Calculations with revPBE in Quantum ESPRESSO supplied the band gaps shown for the 6 crystals of space group Immm in this table. All structures were first relaxed with PBEsol, and the properties were then calculated on those geometries. Unlike the other columns, the mean atomic mass comes from the formula alone and not from the calculations.

```
crystal	mean atomic mass (u)	band gap (eV)
Sc2AlN3	26.49	0.552
Sc2GaN3	33.61	0.923
Sc2InN3	41.13	1.217
CsO	74.45	2.035
RbO	50.73	2.155
Hf2GeSnO8	56.36	2.223
```

The mean atomic mass and the band gap move largely in step, and a larger band gap is found mostly among the crystals whose mean atomic mass is higher. Compare CsO with RbO. The former has the higher mean atomic mass, 74.45 u against 50.73 u, but its band gap is smaller, 2.035 eV against 2.155 eV. The 3 crystals that contain oxygen have a mean band gap of 2.138 eV, while the remaining ones average 0.897 eV.

With revPBE, calculated band gaps tend to fall below the measured values.